**Calculated volume per atom and density of crystals of space group C2/m that contain sulfur**

This table collects 10 crystals of space group C2/m that contain sulfur together with their volume per atom and density. The values come from calculations with PBEsol, run in VASP 6.6.1. The mean atomic mass in the table is not a result of the calculations. It follows directly from the chemical formula.

```
crystal,volume per atom (Å³),mean atomic mass (u),density (g/cm³)
Cs2SiS4,30.8,60.31,3.3
Ti5Se2S2,16.6,51.27,5.1
PtSn3Se4S4,24.2,82.94,5.7
Fe2SO,11.4,39.94,5.8
La2TeSO2,20.8,78.25,6.2
Ag2BiPS4,19.0,72.99,6.4
Cd2TeS,23.5,96.12,6.8
MnPb4Te3S2,28.3,133.07,7.8
Pb6SeS5,26.2,123.54,7.8
Pb4Te2SeS,30.1,149.38,8.3
```

Of all the crystals in the table, Pb4Te2SeS has the highest density, 8.3 g/cm³, and Cs2SiS4 has the lowest, 3.3 g/cm³. As a general tendency, the density is higher where the mean atomic mass is higher.

Cs2SiS4 and Fe2SO go against this. With 60.31 u, Cs2SiS4 has the higher mean atomic mass (for Fe2SO it is 39.94 u), but the density of Cs2SiS4, 3.3 g/cm³, is lower than that of Fe2SO, 5.8 g/cm³. Cs2SiS4 has the heavier atoms but also the larger volume per atom, 30.8 Å³ compared with 11.4 Å³ for Fe2SO. The extra room explains why Cs2SiS4 ends up the less dense of the two. The 3 crystals that contain lead have a mean density of 8.0 g/cm³. For the others, the mean is 5.6 g/cm³.